**Table of work function, density of states near the Fermi level and mean nearest-neighbour distance for films with (001) faces that contain silver**

We consider 10 films with (001) faces that contain silver. Their work function, density of states near the Fermi level and mean nearest-neighbour distance were computed in the unnamed plane-wave code at the r2SCAN level and are listed below.

```
crystal          crystal structure                     film  work function (eV)  DOS within 0.2 eV of the Fermi level (states/eV per atom)  mean nearest-neighbour distance (Å)
Fe2Ag3(001)                      –  10 Å, Fe at the surface               4.317                                                       0.83                                 2.78
Cu2AgSn(001)                  Cmcm                    4.4 Å               4.438                                                       0.49                                 2.63
Ag2Au(001)                       –  12 Å, Au at the surface               5.008                                                       0.24                                 2.83
ZrAg(001)                   P4/nmm                   13.1 Å               3.993                                                       1.00                                 2.89
ZrHfAg(001)                      –  12 Å, Hf at the surface               3.849                                                       1.45                                 2.98
Zr2Ag(001)                  I4/mmm                    6.0 Å               3.657                                                       1.79                                 2.97
CuAg2(001)                       –  12 Å, Cu at the surface               4.267                                                       0.25                                 2.71
Al3Cu2Ag(001)                    –  13 Å, Ag at the surface               4.170                                                       0.26                                 2.55
Ag2Pt(001)                       –  12 Å, Pt at the surface               5.826                                                       0.54                                 2.83
InCu2Ag2Sn(001)                  –  13 Å, In at the surface               4.346                                                       0.44                                 2.70
```

- The density of states near the Fermi level and the mean nearest-neighbour distance tend to rise together. Where the density of states near the Fermi level is higher, the mean nearest-neighbour distance is mostly larger too.
- Compare Cu2AgSn(001) and Ag2Au(001). The density of states near the Fermi level of Cu2AgSn(001) is higher, at 0.49 states/eV per atom against 0.24 states/eV per atom. Yet its mean nearest-neighbour distance is smaller: 2.63 Å against 2.83 Å.
- At the top of the range lies ZrHfAg(001), with a mean nearest-neighbour distance of 2.98 Å. At the bottom lies Al3Cu2Ag(001), with 2.55 Å.